# Crystals of four elements: elastic constant C33 and shear modulus

Below, 10 crystals of four elements are compared by their elastic constant C33 and shear modulus. Every entry is a calculated result, obtained with MACE-MPA-0 in MACE 0.3.16.

| crystal | structure | C33 (GPa) | shear modulus (GPa) |
|---|---|---|---|
| BaCa3Sb2O | I4mm | 61.91 | 25 |
| Zn3CdTe2Se2 | P-4m2 | 62.05 | 19 |
| BeCdPb2As4 | I-42m | 62.57 | 17 |
| Al8Sb4AsP3 | R3m | 122.03 | 29 |
| HfTi3Al2C2 | P3m1 | 229.53 | 84 |
| Sr2TaAlO6 | P4/mmm | 233.72 | 101 |
| ZrTiWN3 | P3m1 | 347.37 | 82 |
| LaNbGe2O8 | I-4m2 | 393.45 | 54 |
| Zr2HfVN4 | P4mm | 419.47 | 117 |
| TiNbMo2N4 | P3m1 | 743.68 | 179 |

Crystals with a higher shear modulus tend to have a higher elastic constant C33 as well. The tendency does not hold for BaCa3Sb2O and BeCdPb2As4. Of the two, BaCa3Sb2O has the higher shear modulus, at 25 GPa compared with 17 GPa. Its elastic constant C33, however, is lower: 61.91 GPa compared with 62.57 GPa.

The shear modulus ranges from 17 GPa for BeCdPb2As4 to 179 GPa for TiNbMo2N4. The 3 crystals that contain nitrogen have a mean shear modulus of 126 GPa. For the others, the mean is 47 GPa.